Screening of crystals of three elements: band gaps

The table below lists the band gaps of 18 crystals of three elements, calculated with PBE0 in VASP. Structural relaxation was carried out beforehand with a different method, HSE06. It should be added that the mean atomic mass follows from the formula alone and is not an outcome of the calculations.

| crystal | mean atomic mass (u) | band gap (eV) |
|---|---|---|
| CaPbP2 (I-42d) | 77.31 | 2.1 |
| Zn2SnO4 (Cmmm) | 44.78 | 3.2 |
| Zn2SiO4 (Cmmm) | 31.83 | 4.5 |
| MgPbP2 (I-42d) | 73.36 | 1.7 |
| InAgSe2 (I-42d) | 95.16 | 1.6 |
| HfGeO4 (I4_1/amd) | 52.52 | 7.1 |
| AlCuTe2 (Ama2) | 86.43 | 1.4 |
| Ag2MoO4 (spinel) | 53.67 | 4.4 |
| CaTiO3 (I4/mcm) | 27.19 | 4.6 |
| ZnSnP2 (I-42d) | 61.51 | 2.3 |
| InAgS2 (I-42d) | 71.70 | 2.2 |
| AlCuTe2 (Pmn2_1) | 86.43 | 1.6 |
| HfSiO4 (I4_1/amd) | 45.10 | 8.0 |
| AlCuTe2 (P-4m2) | 86.43 | 2.3 |
| SrSnO3 (I4/mcm) | 50.87 | 4.2 |
| SiGeO4 (I-4) | 27.45 | 7.6 |
| TiSiO4 (I-4) | 23.32 | 6.7 |
| LiAsSe2 (R3m) | 59.95 | 1.7 |

Crystals with a higher mean atomic mass tend to have a smaller band gap, although the trend is not without exceptions. One departure from the trend concerns HfSiO4 and CaTiO3. With 45.10 u against 27.19 u, HfSiO4 has the higher mean atomic mass, but its band gap (8.0 eV) is larger than that of CaTiO3 (4.6 eV). Among the crystals in the table, HfSiO4 has the largest band gap, at 8.0 eV, and AlCuTe2 (Ama2) has the smallest band gap, at 1.4 eV.